None of the numbers below were measured. The densities of states near the Fermi level of these 16 crystals that contain molybdenum were calculated with PBE in GPAW. Unlike the other properties, the mean atomic mass needs no calculation beyond simple arithmetic, since it comes straight from the formula.

```json
[
  {"crystal": "Ta2Mo (I4/mmm)", "mean atomic mass (u)": 152.62, "DOS within 0.2 eV of the Fermi level (states/eV per atom)": 0.96},
  {"crystal": "WMo (Imma)", "mean atomic mass (u)": 139.90, "DOS within 0.2 eV of the Fermi level (states/eV per atom)": 0.53},
  {"crystal": "Hf3MoSi4 (Pm)", "mean atomic mass (u)": 92.97, "DOS within 0.2 eV of the Fermi level (states/eV per atom)": 0.48},
  {"crystal": "HfW2MoN4 (P3m1)", "mean atomic mass (u)": 87.27, "DOS within 0.2 eV of the Fermi level (states/eV per atom)": 0.35},
  {"crystal": "Fe3Mo3Sn2 (P-6m2)", "mean atomic mass (u)": 86.60, "DOS within 0.2 eV of the Fermi level (states/eV per atom)": 0.53},
  {"crystal": "Hf3MoC4 (Pm-3m)", "mean atomic mass (u)": 84.93, "DOS within 0.2 eV of the Fermi level (states/eV per atom)": 0.36},
  {"crystal": "W2MoSi4Ge2 (Cm)", "mean atomic mass (u)": 80.14, "DOS within 0.2 eV of the Fermi level (states/eV per atom)": 0.13},
  {"crystal": "Co6WMo (P-6m2)", "mean atomic mass (u)": 79.17, "DOS within 0.2 eV of the Fermi level (states/eV per atom)": 0.71},
  {"crystal": "MoP (NiAs type)", "mean atomic mass (u)": 63.46, "DOS within 0.2 eV of the Fermi level (states/eV per atom)": 0.45},
  {"crystal": "HfMoS5 (Pm)", "mean atomic mass (u)": 62.11, "DOS within 0.2 eV of the Fermi level (states/eV per atom)": 0.42},
  {"crystal": "NiMoP (P-62m)", "mean atomic mass (u)": 61.87, "DOS within 0.2 eV of the Fermi level (states/eV per atom)": 0.75},
  {"crystal": "CoMoSi (P-62m)", "mean atomic mass (u)": 60.99, "DOS within 0.2 eV of the Fermi level (states/eV per atom)": 1.13},
  {"crystal": "Zr2NbMoC4 (C2/m)", "mean atomic mass (u)": 52.42, "DOS within 0.2 eV of the Fermi level (states/eV per atom)": 0.37},
  {"crystal": "TiAl2Mo (P4/mmm)", "mean atomic mass (u)": 49.45, "DOS within 0.2 eV of the Fermi level (states/eV per atom)": 0.79},
  {"crystal": "HfMoO4F2 (Pmmm)", "mean atomic mass (u)": 47.05, "DOS within 0.2 eV of the Fermi level (states/eV per atom)": 0.25},
  {"crystal": "TiAl5CoMo (P4/mmm)", "mean atomic mass (u)": 42.21, "DOS within 0.2 eV of the Fermi level (states/eV per atom)": 0.73}
]
```

There is no clear trend linking density of states near the Fermi level and mean atomic mass among these crystals. Of all the crystals here, CoMoSi has the highest density of states near the Fermi level (1.13 states/eV per atom) and W2MoSi4Ge2 the lowest (0.13 states/eV per atom). Among the 3 crystals that contain cobalt, the mean density of states near the Fermi level is 0.86 states/eV per atom. The remaining crystals average 0.49 states/eV per atom.